**Calculated mean nearest-neighbour distance, net spin moment per atom and Fermi velocity of crystals that contain arsenic**

For each of 10 crystals that contain arsenic the table gives mean nearest-neighbour distance, net spin moment per atom and Fermi velocity from PBEsol calculations run in VASP 6.6.1.

| crystal | structure | mean nearest-neighbour distance (Å) | net moment per atom (μB) | mean Fermi velocity (×10⁵ m/s) |
|---|---|---|---|---|
| FeAgAsCl | R3m | 2.39 | 0.26 | 2.04 |
| CrNiAs2 | P-3m1 | 2.42 | 0.42 | 3.72 |
| MgCoAsCl | P3m1 | 2.31 | 0.46 | 2.69 |
| CrFeAsP | P3m1 | 2.33 | 0.58 | 3.14 |
| TmNiAs | half-Heusler | 2.59 | 0.59 | 0.56 |
| MnSnAsN | P3m1 | 2.08 | 0.67 | 2.91 |
| Fe2AsBr | R3m | 2.34 | 1.04 | 1.27 |
| MnAs | zinc blende | 2.38 | 1.66 | 4.91 |
| MnAs | rock salt | 2.53 | 1.75 | 6.21 |
| HoAs | rock salt | 2.86 | 1.92 | 0.30 |

MnAs (rock salt) has the highest Fermi velocity in the table (6.21 ×10⁵ m/s), and HoAs has the lowest Fermi velocity (0.30 ×10⁵ m/s). Here the mean nearest-neighbour distance gives no clear indication of the Fermi velocity. For FeAgAsCl, the mean nearest-neighbour distance is 2.39 Å and the Fermi velocity is 2.04 ×10⁵ m/s. For MnAs (zinc blende), they are 2.38 Å and 4.91 ×10⁵ m/s. The mean nearest-neighbour distances nearly agree, while the Fermi velocities do not. Averaged over the 3 crystals that contain manganese, the Fermi velocity is 4.68 ×10⁵ m/s, against 1.96 ×10⁵ m/s for the rest.